# Minimum direct gap, ionisation energy and electron affinity for films with (10-10) faces

Here is what I got for 12 films with (10-10) faces. The table lists their minimum direct gap, ionisation energy and electron affinity, all calculated with LDA in GPAW. I took the crystal structures from an earlier relaxation with r2SCAN and did not relax them again.

| crystal | crystal structure | film | minimum direct gap (eV) | ionisation energy (eV) | electron affinity (eV) |
|---|---|---|---|---|---|
| InN(10-10) | wurtzite | 9.2 Å | 0.3 | 5.5 | 5.128 |
| HgSe(10-10) | P3_121 | 13.5 Å | 1.1 | 6.0 | 4.967 |
| BP(10-10) | wurtzite | 11.0 Å | 1.5 | 5.2 | 4.711 |
| CdPbSeS(10-10) | P6_3mc | 10.7 Å | 1.4 | 5.6 | 4.231 |
| ZnS(10-10) | wurtzite | 6.6 Å | 2.3 | 6.3 | 3.981 |
| AlP(10-10) | wurtzite | 10.0 Å | 1.9 | 5.7 | 3.960 |
| GeSn(10-10) | wurtzite | 7.5 Å, H-capped | 0.7 | 4.6 | 3.948 |
| ScAl2GaO6(10-10) | P-3m1 | 10.9 Å | 2.4 | 6.3 | 3.942 |
| ZnSe(10-10) | wurtzite | 3.5 Å | 2.2 | 6.0 | 3.803 |
| MgZnO2(10-10) | R-3m | 5.2 Å | 0.6 | 4.3 | 3.683 |
| Ge(10-10) | P6_3/mmc | 6.9 Å, H-capped | 1.0 | 4.5 | 3.467 |
| SiO2(10-10) | R32 | 4.6 Å | 4.0 | 7.1 | 3.093 |

The minimum direct gap and the ionisation energy follow each other fairly well: a larger minimum direct gap mostly means a higher ionisation energy, with some exceptions. One case that doesn't fit is Ge(10-10) compared with InN(10-10). The minimum direct gap of Ge(10-10) is 1.0 eV and that of InN(10-10) is 0.3 eV, but the ionisation energy of Ge(10-10) (4.5 eV) is lower than the 5.5 eV of InN(10-10). Taking only the 3 crystals that contain oxygen, the average minimum direct gap is 2.3 eV. The remaining crystals average 1.4 eV. Of all the entries, SiO2(10-10) comes out with the largest minimum direct gap (4.0 eV), while the smallest minimum direct gap belongs to InN(10-10) (0.3 eV).